The table lists net spin moments per atom for 8 crystals of space group P4/nmm, calculated at the PBEsol level with SIESTA. Structures used here come from an earlier relaxation with PBE. Mean atomic masses are taken from the formulas, not from the calculations.

```
crystal     net moment per atom (μB)  mean atomic mass (u)
NiPt                            0.46                 126.9
NiPd                            0.48                  82.6
MnGaGe                          0.71                  65.8
CoCu                            0.77                  61.2
NiCu                            0.21                  61.1
Ti2CoCu                         0.27                  54.6
NaMnAs                          0.00                  50.9
BaSrTiRuO6                      0.06                  47.0
```

In general, the net spin moment per atom is larger where the mean atomic mass is higher. The tendency does not hold for NiPt and CoCu. With a higher mean atomic mass (126.9 u against 61.2 u), NiPt still has a smaller net spin moment per atom (0.46 μB against 0.77 μB).

With mean atomic masses of 61.2 u and 61.1 u, CoCu and NiCu are almost alike in mean atomic mass, yet their net spin moments per atom differ clearly: 0.77 μB against 0.21 μB. The net spin moment per atom ranges from 0.00 μB for NaMnAs to 0.77 μB for CoCu.